# Results for point defects in crystals that contain sulfur, maximum shift of a host atom and outward shift of the neighbours

Below are maximum shift of a host atom and outward shift of the neighbours for 16 point defects in crystals that contain sulfur. Every value comes from PBE calculations done in GPAW 26.7.0.

| crystal | crystal structure | defect | max. shift of a host atom (Å) | mean outward shift of neighbours (Å) |
|---|---|---|---|---|
| W2MoS6 | – | W vacancy (site 2 of 2), sheet, cell of 26 atoms | 0.052 | 0.03 |
| Cd4Se3S | Pm-3m | Se-on-S antisite, cell of 32 atoms | 0.062 | 0.06 |
| ZnS | wurtzite | Zn vacancy, −0.5% biaxial strain in the (0001) plane, cell of 35 atoms | 0.070 | -0.03 |
| HfSn2Se2S4 | – | Se-on-S antisite (site 3 of 4), sheet, cell of 27 atoms | 0.104 | 0.01 |
| WSeS | – | Se vacancy (site 3 of 3), sheet, cell of 26 atoms | 0.113 | -0.04 |
| NaYS2 | R-3m | Y vacancy, cell of 27 atoms | 0.116 | 0.11 |
| As4Se3S3 | – | As-on-S antisite (site 2 of 3), sheet, cell of 30 atoms | 0.128 | -0.06 |
| MoTeS | – | Te vacancy, sheet, cell of 35 atoms | 0.149 | -0.05 |
| Cd2SeS | R-3m | Se vacancy, cell of 27 atoms | 0.178 | 0.17 |
| HfSeS | – | Hf vacancy (next to 4 S and 2 Se), sheet, cell of 35 atoms | 0.193 | 0.04 |
| BaTaS3 | P6_3/mmc | S vacancy, cell of 29 atoms | 0.204 | 0.16 |
| Zn4SO3 | P-43m | Zn vacancy, cell of 31 atoms | 0.415 | 0.12 |
| HfTiSn2S8 | C2/m | S vacancy (next to 2 Sn and 1 Ti), cell of 23 atoms | 0.417 | 0.23 |
| Sn2SeS3 | Ima2 | S vacancy (site 2 of 2), cell of 23 atoms | 0.434 | 0.12 |
| GeS | – | S vacancy, sheet, cell of 31 atoms | 0.558 | -0.40 |
| Cd8Te6SeS | Pmm2 | Te vacancy (site 1 of 3), cell of 31 atoms | 1.116 | -0.12 |

Plotted against each other, outward shift of the neighbours and maximum shift of a host atom scatter without a clear trend in this set. At the top of the range sits the S vacancy in HfTiSn2S8, with an outward shift of the neighbours of 0.23 Å. The S vacancy in GeS is at the bottom with -0.40 Å.